Maximum zone-centre phonon frequency without LO shift and mean nearest-neighbour distance across crystals that contain silicon

We look at 12 crystals that contain silicon. Their maximum zone-centre phonon frequency without LO shift and mean nearest-neighbour distance were calculated with MACE-MPA-0. The code was MACE.

```
crystal              max. phonon at Γ, no LO shift (cm⁻¹)  mean nearest-neighbour distance (Å)
Si3TeO8 (C2)                                      1138.29                               1.6537
HfSi2GePb2N8 (Cm)                                  742.71                               1.9280
ThCo2Si2 (I4/mmm)                                  359.76                               2.4760
Nb2SiN3 (P-3m1)                                    604.39                               2.0812
Co3RuSi8 (C2/m)                                    355.58                               2.3289
Na4SiCO6 (C2)                                     1352.75                               1.7421
V4Ni4Si3Pb (P-43m)                                 321.78                               2.3911
ZrWSi (Ima2)                                       266.62                               2.6334
TiIrSi2 (Pmc2_1)                                   422.39                               2.3887
Mn6Fe3Si2Ge (P-3m1)                                328.71                               2.4262
In2CdSiO6 (P-6m2)                                 1006.59                               1.9580
CoPdSi2 (P2_1/m)                                   353.42                               2.3162
```

- Crystals with a larger mean nearest-neighbour distance mostly have a lower maximum zone-centre phonon frequency without LO shift.
- The tendency does not hold for ThCo2Si2 and V4Ni4Si3Pb. The mean nearest-neighbour distance is 2.4760 Å for ThCo2Si2 and 2.3911 Å for V4Ni4Si3Pb. The maximum zone-centre phonon frequency without LO shift is 359.76 cm⁻¹ for ThCo2Si2 and 321.78 cm⁻¹ for V4Ni4Si3Pb, so higher for ThCo2Si2.
- Consider the 3 crystals that contain oxygen. On average their maximum zone-centre phonon frequency without LO shift is 1165.88 cm⁻¹. The remaining crystals average 417.26 cm⁻¹.
- The maximum zone-centre phonon frequency without LO shift ranges from 266.62 cm⁻¹ for ZrWSi to 1352.75 cm⁻¹ for Na4SiCO6.